Table of elastic constant C13, elastic constant C12 and transverse speed of sound for crystals of space group P4/nmm that contain oxygen

14 crystals of space group P4/nmm that contain oxygen. Columns: elastic constant C13, elastic constant C12 and transverse speed of sound. Values calculated with MACE-MPA-0, run in MACE 0.3.16.

\begin{tabular}{lrrr}
\hline
crystal & C13 (GPa) & C12 (GPa) & transverse speed of sound (km/s) \\
\hline
ZrSiO & 114 & 178.4 & 4.453 \\
Li2ZrSiO5 & 94 & 39.4 & 4.206 \\
WO3 & 84 & 199.3 & 3.772 \\
NbPO5 & 42 & 69.7 & 3.768 \\
TaPO5 & 60 & 53.4 & 3.485 \\
LaYH2O2 & 69 & 72.0 & 3.358 \\
KLaGeO4 & 65 & 72.1 & 3.211 \\
Zn3SiO5 & 115 & 101.7 & 3.190 \\
KCeTiO4 & 61 & 40.8 & 3.020 \\
LiNdSO & 45 & 40.3 & 2.970 \\
KLaZrO4 & 70 & 33.4 & 2.961 \\
CeAsO & 37 & 42.9 & 2.893 \\
NaLaSO & 37 & 31.6 & 2.631 \\
KLaHfO4 & 58 & 22.1 & 2.517 \\
\hline
\end{tabular}

ZrSiO has the highest transverse speed of sound in the table, 4.453 km/s. KLaHfO4 has the lowest, 2.517 km/s. In most rows a higher transverse speed of sound goes with a higher elastic constant C12. Li2ZrSiO5 and Zn3SiO5 go against the trend. Transverse speed of sound: 4.206 km/s and 3.190 km/s. Elastic constant C12: 39.4 GPa and 101.7 GPa, so the elastic constant C12 of Li2ZrSiO5 is lower. 3 crystals contain silicon. Their mean transverse speed of sound is 3.950 km/s, against 3.144 km/s for the rest. Transverse speed of sound is almost the same for WO3 and NbPO5, 3.772 km/s and 3.768 km/s. Elastic constant C12 differs clearly: 199.3 GPa and 69.7 GPa.